### Ionisation energy, minimum direct gap and electron affinity for a set of films that contain oxygen

Using CP2K with LDA, ionisation energy, minimum direct gap and electron affinity were computed for 11 films that contain oxygen, and these values make up the table below. The crystal structures used here had previously been relaxed with PBE.

| crystal | crystal structure | film | ionisation energy (eV) | minimum direct gap (eV) | electron affinity (eV) |
|---|---|---|---|---|---|
| MgZnO2(11-20) | R3m | 9.8 Å | 5.83 | 1.8 | 4.1 |
| Mg2ZnO3(001) | Immm | 13.6 Å | 4.57 | 1.2 | 3.3 |
| Y2O3(0001) | R-3c | 10.1 Å | 3.90 | 2.7 | 1.4 |
| Zn3CdO4(11-20) | P3m1 | 5.0 Å | 6.32 | 1.3 | 5.1 |
| MgCd3O4(010) | Cm | 7.1 Å | 6.20 | 1.0 | 5.2 |
| TiO2(110) | – | 10 Å, O at the surface | 7.73 | 1.2 | 6.5 |
| MgTiO3(001) | C2/m | 5.9 Å | 6.98 | 3.4 | 3.6 |
| La2O3(0001) | P-3m1 | 12.4 Å | 5.95 | 4.0 | 2.0 |
| Cu3AgO2(0001) | R-3m | 6.2 Å | 5.98 | 1.0 | 5.0 |
| Ag2O(111) | Pn-3m | 5.6 Å | 5.90 | 0.7 | 5.2 |
| Ag2O3(010) | Fdd2 | 13.0 Å | 7.08 | 0.3 | 6.9 |

At the top of the range stands TiO2(110), with an ionisation energy of 7.73 eV. At the bottom stands Y2O3(0001), with 3.90 eV. Ionisation energy and electron affinity tend to move together here, a higher ionisation energy mostly coming with a larger electron affinity. MgTiO3(001) runs against this trend. Its ionisation energy is higher than that of Ag2O(111) (6.98 eV against 5.90 eV), yet its electron affinity is smaller (3.6 eV against 5.2 eV). For La2O3(0001) the ionisation energy is 5.95 eV, for Cu3AgO2(0001) it is 5.98 eV, nearly equal. Their electron affinity, however, is 2.0 eV and 5.0 eV respectively.